Below we give the band gap and effective hole mass for 14 crystals that contain germanium, as calculated with rSCAN in GPAW. We relax all crystal structures with rev-vdW-DF2 before these calculations. Unlike the other columns, the mean atomic mass is not a calculated result. It follows from the formula alone.

<table>
<tr><th>crystal</th><th>structure</th><th>mean atomic mass (u)</th><th>band gap (eV)</th><th>hole mass (mₑ)</th></tr>
<tr><td>Ge3Cl8</td><td>P2_1/c</td><td>46</td><td>1.8</td><td>1.4</td></tr>
<tr><td>GeO</td><td>Pnma</td><td>44</td><td>1.6</td><td>0.5</td></tr>
<tr><td>Ge3I4Br2</td><td>P-3m1</td><td>98</td><td>1.4</td><td>1.4</td></tr>
<tr><td>Ge2PBr</td><td>Pmn2_1</td><td>64</td><td>1.3</td><td>0.4</td></tr>
<tr><td>Ge3SnS4</td><td>Pm</td><td>58</td><td>1.1</td><td>0.5</td></tr>
<tr><td>Ge4Se3S</td><td>Pm</td><td>70</td><td>1.0</td><td>0.6</td></tr>
<tr><td>Ge6Sn2Se5S3</td><td>Pm</td><td>73</td><td>0.9</td><td>0.3</td></tr>
<tr><td>Ge4TeSeS2</td><td>Pm</td><td>70</td><td>0.7</td><td>0.5</td></tr>
<tr><td>Ge3SnSe4</td><td>Pm</td><td>82</td><td>0.7</td><td>0.4</td></tr>
<tr><td>Ge4TeSe2S</td><td>Pm</td><td>76</td><td>0.7</td><td>0.5</td></tr>
<tr><td>Sc2Ge2Te5</td><td>P-3m1</td><td>97</td><td>0.7</td><td>0.4</td></tr>
<tr><td>ScGe2SbSe5</td><td>P3m1</td><td>79</td><td>0.7</td><td>0.5</td></tr>
<tr><td>Ge4Te2SeS</td><td>Pm</td><td>82</td><td>0.4</td><td>0.2</td></tr>
<tr><td>Ge2BiSbTe5</td><td>P3m1</td><td>124</td><td>0.4</td><td>0.1</td></tr>
</table>

Averaged over the 5 crystals that contain tellurium, the band gap is 0.6 eV. The other crystals give a mean of 1.2 eV. A larger effective hole mass mostly goes with a larger band gap in this set. Compared with Ge2PBr, Ge4TeSeS2 has a larger effective hole mass (0.5 mₑ against 0.4 mₑ), yet a smaller band gap (0.7 eV against 1.3 eV), contrary to the trend.